Distance to the site's neighbours and change in volume per atom of silicon-doped crystals

Here we report the distance to the site's neighbours and change in volume per atom for 9 silicon-doped crystals, all calculated with PBE using VASP.

```
crystal   crystal structure                                                               defect  mean distance to neighbours (Å)  change in volume (%)
AlIn                   R-3m                                           Si-doped, cell of 32 atoms                           3.0410                 -1.68
GaP                   I-4m2  Si-doped, +1.2% biaxial strain in the (001) plane, cell of 32 atoms                           2.3109                 -0.38
GaIn2As3               P3m1                                           Si-doped, cell of 24 atoms                           2.4456                 -1.66
Al3As2N               I-4m2                                           Si-doped, cell of 30 atoms                           2.4027                  0.03
AlGaO3                  R32                                           Si-doped, cell of 40 atoms                           1.8487                  1.15
In6Sb5As              P-4m2                                           Si-doped, cell of 24 atoms                           2.6750                 -1.08
Cu3AsS4              Pmn2_1                                           Si-doped, cell of 32 atoms                           2.1688                 -1.17
BaRu2As2             I4/mmm                                           Si-doped, cell of 25 atoms                           2.3517                 -0.59
B6P                    R-3m                                           Si-doped, cell of 28 atoms                           2.0117                  4.16
```

Crystals with a larger distance to the site's neighbours mostly have a smaller change in volume per atom. Si-doped Al3As2N and Si-doped Cu3AsS4 run against this tendency: Si-doped Al3As2N has the larger distance to the site's neighbours (2.4027 Å against 2.1688 Å), yet its change in volume per atom is larger (0.03 % against -1.17 %). For the 3 crystals that contain indium, the distance to the site's neighbours averages 2.7205 Å, compared with 2.1824 Å for the rest. The distance to the site's neighbours ranges from 1.8487 Å for Si-doped AlGaO3 to 3.0410 Å for Si-doped AlIn.